Calculated mean nearest-neighbour distance, formation energy and Fermi velocity of crystals that contain strontium

For 15 crystals that contain strontium, the mean nearest-neighbour distance, formation energy and Fermi velocity were obtained from PBE calculations in GPAW 26.7.0 and are collected in the following table.

| crystal | mean nearest-neighbour distance (Å) | formation energy (eV/atom) | mean Fermi velocity (×10⁵ m/s) |
|---|---|---|---|
| SrAlGe (P-6m2) | 2.822 | -0.4576 | 6.0 |
| SrSnP (P-6m2) | 2.999 | -0.5042 | 6.1 |
| Sr3Ca (Cu3Au type) | 4.180 | 0.0123 | 2.9 |
| SrAu2 (P6/mmm) | 2.991 | -0.7443 | 8.2 |
| Sr2LuIn (Heusler) | 3.598 | 0.0043 | 3.8 |
| Sr3Cd (Fm-3m) | 3.787 | -0.0214 | 2.8 |
| SrCuO2 (P4/mmm) | 2.146 | -1.6819 | 6.5 |
| SrSi2 (R-3m) | 2.727 | -0.3164 | 4.3 |
| SrSi (Cmcm) | 2.881 | -0.4656 | 3.9 |
| SrCd (CsCl type) | 3.523 | -0.3311 | 5.7 |
| SrHg (CsCl type) | 3.489 | -0.5413 | 6.1 |
| SrCdGe (P-6m2) | 2.946 | -0.4341 | 4.1 |
| Sr3Hg (Fm-3m) | 3.755 | -0.0765 | 3.0 |
| SrMgGe (P-6m2) | 2.957 | -0.3959 | 2.9 |
| SrGe2 (I4/mmm) | 2.605 | -0.1790 | 4.8 |

Among the crystals considered, SrAu2 has the highest Fermi velocity, at 8.2 ×10⁵ m/s, while the lowest Fermi velocity, 2.8 ×10⁵ m/s, is obtained for Sr3Cd. On the whole, crystals with a higher formation energy are found to have a lower Fermi velocity. This tendency does not hold for SrCd and SrSi. Although SrCd has the higher formation energy of the two (-0.3311 eV/atom against -0.4656 eV/atom), its Fermi velocity, 5.7 ×10⁵ m/s, is higher than that of SrSi, 3.9 ×10⁵ m/s.